## Computed Poisson's ratio and band gap: crystals of four elements

For 20 crystals of four elements, Poisson's ratio and band gap were calculated with PBEsol in VASP 6.6.1 and are tabulated below. Band gaps calculated with PBEsol are usually smaller than measured ones.

| crystal | Poisson's ratio | band gap (eV) |
|---|---|---|
| Cd4TeSeS2 (Pmm2) | 0.3670 | 0.37 |
| Sc2AlAg3O6 (C2/m) | 0.3565 | 1.97 |
| LiInCd2Se4 (I-42m) | 0.3454 | 1.11 |
| CoNi3Pt2Si6 (P4mm) | 0.3375 | 0.00 |
| CaCdSi2O6 (C2/c) | 0.3232 | 3.52 |
| ZnIrRuSn (P4mm) | 0.3197 | 0.00 |
| Li2AlGaSe4 (I-4) | 0.3107 | 2.50 |
| SrTiNiAs2 (I-4m2) | 0.3090 | 0.00 |
| NaTa2AgO6 (Amm2) | 0.3017 | 2.12 |
| AlIn5Sb3As3 (P3m1) | 0.2969 | 0.00 |
| CsCdP3O6 (R3) | 0.2861 | 3.15 |
| YSc2GaN4 (R-3m) | 0.2813 | 0.39 |
| Nb2Co2SiGe (P-4m2) | 0.2712 | 0.92 |
| Y4Hf3TiO14 (R-3m) | 0.2693 | 2.93 |
| Li4Zn4PN3 (P-43m) | 0.2601 | 0.00 |
| LuBi2IO4 (P4/mmm) | 0.2600 | 1.45 |
| WMoSiC (P3m1) | 0.2534 | 0.00 |
| Sn4TeSeS6 (R3m) | 0.2518 | 0.16 |
| ScCN2F (Cmcm) | 0.2498 | 1.81 |
| AlGaTeS2 (P4_3) | 0.2102 | 2.22 |

Here the band gap and the Poisson's ratio are not clearly related. Crystals that contain cadmium (4 in all) average 0.3304 in Poisson's ratio, against 0.2837 for the remaining ones.